Crystals of four elements: minimum optical phonon frequency, volume per atom and maximum zone-centre phonon frequency without LO shift

The following table collects calculated minimum optical phonon frequency, volume per atom and maximum zone-centre phonon frequency without LO shift for 11 crystals of four elements. We obtain them with MACE-MPA-0 in MACE.

| crystal | structure | min. optical phonon at Γ (cm⁻¹) | volume per atom (Å³) | max. phonon at Γ, no LO shift (cm⁻¹) |
|---|---|---|---|---|
| GeBiSbSe4 | I-4m2 | −121 | 27.2 | 138 |
| ZnCd2NiSe4 | Pm | 24 | 25.5 | 201 |
| Al3GaIn2P6 | Cm | 66 | 22.6 | 420 |
| SiGeSn2S8 | Pmmm | −170 | 21.9 | 348 |
| BaSrZr2O6 | R3m | −134 | 15.1 | 777 |
| TaCuIr3W | R3m | −80 | 15.1 | 348 |
| BaSrRhO4 | I4mm | 61 | 15.1 | 482 |
| BaCaC2O6 | R-3m | −100 | 14.7 | 1425 |
| La3Eu3Ga2O10 | Fmm2 | −133 | 14.3 | 591 |
| Mg2SiSnN4 | Pc | 127 | 12.6 | 740 |
| YGa4BN6 | P3m1 | −82 | 11.8 | 998 |

The volume per atom ranges from 11.8 Å³ for YGa4BN6 to 27.2 Å³ for GeBiSbSe4. When we move to crystals whose volume per atom is larger, the maximum zone-centre phonon frequency without LO shift mostly becomes lower. Compare BaSrZr2O6 with La3Eu3Ga2O10: the volume per atom is 15.1 Å³ for BaSrZr2O6 and 14.3 Å³ for La3Eu3Ga2O10, while the maximum zone-centre phonon frequency without LO shift is 777 cm⁻¹ and 591 cm⁻¹. So the crystal with the larger volume per atom here has the higher maximum zone-centre phonon frequency without LO shift. BaCaC2O6 and Mg2SiSnN4 also break the tendency: BaCaC2O6 has the larger volume per atom, 14.7 Å³ against 12.6 Å³, but its maximum zone-centre phonon frequency without LO shift of 1425 cm⁻¹ is higher than the 740 cm⁻¹ of Mg2SiSnN4. On average, the volume per atom is 14.8 Å³ for the 4 crystals that contain oxygen and 19.5 Å³ for the rest.

A negative value among the phonon frequencies signals an imaginary frequency. It follows that this form of the structure is not stable.